# Calculated Poisson's ratio and band gap across crystals with the rock-salt structure

We calculated the Poisson's ratio and band gap of 10 crystals with the rock-salt structure. The method was MS2, and the program was GPAW 26.7.0. The results fill the table below.

| crystal | Poisson's ratio | band gap (eV) |
|---|---|---|
| MgO | 0.187 | 5.2 |
| NbC | 0.220 | 0.0 |
| TaC | 0.228 | 0.0 |
| PbTe | 0.240 | 0.6 |
| PbSe | 0.263 | 0.3 |
| PbS | 0.272 | 0.4 |
| CeS | 0.272 | 0.0 |
| LaS | 0.291 | 0.0 |
| NiO | 0.320 | 0.6 |
| AgCl | 0.435 | 1.2 |

The Poisson's ratio ranges from 0.187 for MgO up to 0.435 for AgCl. Does the band gap follow the Poisson's ratio here? Not in any clear way. The series PbS 0.272, PbSe 0.263, PbTe 0.240 swaps one element for the next one down its group. The Poisson's ratio decreases at each step.